Computed electron affinity and mean nearest-neighbour distance of films that contain aluminium

I calculated electron affinity and mean nearest-neighbour distance for 11 films that contain aluminium with PBE, using the unnamed plane-wave code. The results are collected in the table below.

| crystal | crystal structure | film | electron affinity (eV) | mean nearest-neighbour distance (Å) |
|---|---|---|---|---|
| AlGaIn3Sb3N2(010) | Cm | 4.0 Å | 3.6 | 2.1922 |
| Al3As2P(11-20) | P3m1 | 6.0 Å | 5.1 | 2.4086 |
| ScAlIn2N4(010) | Cm | 3.4 Å | 3.3 | 1.9180 |
| AlBAs2(11-20) | R3m | 9.3 Å | 4.5 | 2.1631 |
| AlGaIn2P4(010) | Cm | 8.1 Å | 4.0 | 2.4119 |
| AlGaInAs3(010) | Imm2 | 10.4 Å | 4.1 | 2.5084 |
| ScAl6In2N9(11-20) | – | 10 Å, Sc at the surface | 3.0 | 1.9074 |
| Al5P3N2(11-20) | R3m | 3.6 Å | 3.6 | 2.0677 |
| Y2ScAlO6(11-20) | P-6m2 | 5.3 Å | 1.9 | 1.9745 |
| KAlF4(100) | I-4m2 | 7.3 Å | 2.7 | 1.8655 |
| AlP(110) | zinc blende | 15.5 Å | 4.5 | 2.3636 |

The largest mean nearest-neighbour distance in the table belongs to AlGaInAs3(010) (2.5084 Å), the smallest to KAlF4(100) (1.8655 Å). In most cases I see a larger mean nearest-neighbour distance go along with a larger electron affinity. AlBAs2(11-20) and AlGaIn2P4(010) are an exception. AlBAs2(11-20) has the larger electron affinity (4.5 eV against 4.0 eV). Yet its mean nearest-neighbour distance is smaller, at 2.1631 Å against 2.4119 Å.